Crystals that contain cadmium: melting point and volume per atom

Calculated values (PBEsol, Quantum ESPRESSO) of the melting point and volume per atom are tabulated for 6 crystals that contain cadmium. Melting was simulated with a machine-learned potential, and the result corrected to PBEsol.

| crystal | structure | melting point (K) | volume per atom (Å³) |
|---|---|---|---|
| CdCu2SnS4 | I-42m | 914.84 | 20.7 |
| CdGeP2 | I-42d | 800.67 | 22.1 |
| CdCu2SnSe4 | I-42m | 738.24 | 24.0 |
| CdGeAs2 | I-42d | 689.12 | 24.9 |
| CdAg2SnSe4 | I-42m | 654.36 | 27.0 |
| CdSnAs2 | I-42d | 611.52 | 27.8 |

The melting point of CdCu2SnS4, 914.84 K, is the highest melting point in the table. At the other end stands CdSnAs2 with 611.52 K. Ranking by the melting point reverses the ranking by the volume per atom exactly.

It is not shown by these calculations that all of the crystals can be made. Some exist only on paper.